A table of net spin moment per atom and Fermi velocity for crystals of three elements

The table below collects the net spin moment per atom and Fermi velocity for 11 crystals of three elements, computed with optB88-vdW in VASP. Just so it's clear where the structures come from, they had been relaxed with PBE beforehand, not with the method used for these values.

| crystal | structure | net moment per atom (μB) | mean Fermi velocity (×10⁵ m/s) |
|---|---|---|---|
| MnFe2Co | Imm2 | 2.001 | 2.627 |
| Fe2NiPt | P2/m | 1.579 | 3.073 |
| MnCoNi2 | F-43m | 1.506 | 1.411 |
| Fe2NiAu | P2/m | 1.491 | 3.341 |
| FeCoNi2 | F-43m | 1.365 | 2.125 |
| MnFeSe2 | P-3m1 | 1.238 | 2.689 |
| CoNi2Ru | F-43m | 0.934 | 1.687 |
| CoNi2Pd | F-43m | 0.838 | 2.170 |
| VNiSi | half-Heusler | 0.309 | 1.318 |
| CoIrRu | Imm2 | 0.197 | 3.693 |
| TaVGe2 | R-3m | 0.190 | 2.334 |

If we look down the Fermi velocity column, CoIrRu has the highest Fermi velocity, 3.693 ×10⁵ m/s, while VNiSi has the lowest Fermi velocity, 1.318 ×10⁵ m/s. There is no obvious connection in this table between the Fermi velocity of a crystal and its net spin moment per atom. Split the table into the 7 crystals that contain nickel and the others, and the mean Fermi velocity is 2.161 ×10⁵ m/s for the first group and 2.836 ×10⁵ m/s for the second.